Below, 10 point defects in crystals that contain germanium with their defect formation energy and maximum shift of a host atom, each value calculated at the PET-OMat-S level in UPET 0.3.1.

| crystal | crystal structure | defect | defect formation energy (eV) | max. shift of a host atom (Å) |
|---|---|---|---|---|
| SiGe2 | Imma | Li interstitial, cell of 31 atoms | -0.1 | 0.1 |
| Nb3Ge | Pm-3n | H interstitial, cell of 33 atoms | -0.2 | 0.1 |
| Ti4Si3Ge | P2/m | Ti vacancy (site 2 of 2), cell of 31 atoms | 1.8 | 0.2 |
| GeSb2Te2S2 | – | S-on-Te antisite (next to 3 Sb), sheet, cell of 28 atoms | -0.2 | 0.2 |
| GeSb2Te4 | R-3m | Ge-on-Sb antisite, cell of 28 atoms | 0.0 | 0.2 |
| Si5Ge3 | Amm2 | Si vacancy (next to 4 Si), +4.5% biaxial strain in the (001) plane, cell of 31 atoms | 3.6 | 0.2 |
| Ti3TaSi3Ge | Pmm2 | Ta-on-Ge antisite, cell of 32 atoms | 0.5 | 0.2 |
| SiGeSn2O8 | I-4 | Ge-on-Sn antisite (4-fold site), cell of 24 atoms | 1.1 | 0.2 |
| Si4GeSnC4 | P3m1 | C-on-Si antisite (site 2 of 4), cell of 30 atoms | 4.2 | 0.3 |
| Si4GeSn3 | P-43m | Sn interstitial, cell of 33 atoms | 2.5 | 2.6 |

As a rule, defect formation energy and maximum shift of a host atom go up together here: a higher defect formation energy mostly comes with a larger maximum shift of a host atom. The Li interstitial in SiGe2 goes against this: its defect formation energy is higher than that of the S-on-Te antisite in GeSb2Te2S2 (-0.1 eV against -0.2 eV), yet its maximum shift of a host atom is smaller (0.1 Å against 0.2 Å). For the 7 entries that contain silicon, the average defect formation energy comes to 1.9 eV, and for the remainder to -0.1 eV.

All defects are neutral. Energies refer to atoms exchanged with the pure elements.